## Table of effective hole mass, band gap and effective electron mass for crystals of four elements

For 12 crystals of four elements, we calculated the effective hole mass, band gap and effective electron mass with PBEsol, using VASP 6.6.1. The results are collected in the table.

\begin{tabular}{lrrr}
\hline
crystal & hole mass (mₑ) & band gap (eV) & electron mass (mₑ) \\
\hline
KYHg2Cl8 (Cm) & 5.6 & 1.949 & 0.859 \\
Ba2ZnGe2O7 (P-42\_1m) & 3.1 & 3.085 & 0.372 \\
Mg5ZnAl4N8 (P1) & 1.8 & 2.394 & 0.263 \\
CaZrGa2O6 (R32) & 1.2 & 3.470 & 0.814 \\
Cs2ScInH6 (Fm-3m) & 0.6 & 0.965 & 0.790 \\
SrTiBi2O6 (R32) & 0.5 & 0.628 & 0.835 \\
Mg3Zn3Cd2S8 (Cmm2) & 0.5 & 2.119 & 0.193 \\
TaInSn2O6 (Fm-3m) & 0.4 & 1.863 & 0.254 \\
Mg7ZnCd2Te10 (Pm) & 0.3 & 1.484 & 0.139 \\
MgZn2Cd3O6 (Cm) & 0.3 & 0.437 & 0.106 \\
Al4SbAs2P (I-42m) & 0.2 & 1.076 & 0.225 \\
Al2Ga2Sb3As (Cm) & 0.1 & 0.322 & 0.049 \\
\hline
\end{tabular}

The effective hole mass and the effective electron mass tend to move together in this table, although not every pair of crystals follows the pattern. Mg5ZnAl4N8 and SrTiBi2O6 go against this tendency. The effective hole mass is 1.8 mₑ for Mg5ZnAl4N8 and 0.5 mₑ for SrTiBi2O6, so it is larger for Mg5ZnAl4N8, but the effective electron mass of Mg5ZnAl4N8 is smaller: 0.263 mₑ compared with 0.835 mₑ. Comparing Ba2ZnGe2O7 with CaZrGa2O6 gives another case of this kind. Of the two, Ba2ZnGe2O7 has the larger effective hole mass (3.1 mₑ, compared with 1.2 mₑ), yet its effective electron mass (0.372 mₑ) is smaller than that of CaZrGa2O6 (0.814 mₑ). Among the crystals in the table, 3 contain cadmium. Their mean effective electron mass is 0.146 mₑ, compared with 0.496 mₑ for all others. Of all crystals in the table, KYHg2Cl8 has the largest effective electron mass (0.859 mₑ), and Al2Ga2Sb3As has the smallest effective electron mass (0.049 mₑ).

These calculations cannot decide whether each crystal can be made in practice, and a few of them exist only on paper.